**Table of lattice parameter a and density for crystals of space group P4/mmm that contain nitrogen**

For 11 crystals of space group P4/mmm that contain nitrogen, the table gives lattice parameter a and density as calculated with SevenNet-l3i5 in SevenNet 0.13.0. The formula alone fixes the mean atomic mass, so it is not a result of the calculations.

| crystal | a (Å) | mean atomic mass (u) | density (g/cm³) |
|---|---|---|---|
| ZrTaCN | 3.20 | 75 | 10.529 |
| TaCrN2 | 3.05 | 65 | 10.863 |
| ScHfN2 | 3.20 | 63 | 9.075 |
| MgZnCd4N4 | 3.45 | 60 | 6.382 |
| GaInN2 | 3.21 | 53 | 7.575 |
| Ni2Cu2N | 3.90 | 52 | 7.909 |
| Fe2Co2N | 3.75 | 49 | 7.841 |
| VMoN2 | 3.00 | 44 | 7.635 |
| ZrTiN2 | 3.16 | 42 | 6.253 |
| Y2Sc5GaN8 | 4.65 | 37 | 4.954 |
| Sc3GaN4 | 3.18 | 33 | 4.832 |

The lattice parameter a is largest for Y2Sc5GaN8 and smallest for VMoN2, at 4.65 Å and 3.00 Å. Here the density says little about the lattice parameter a.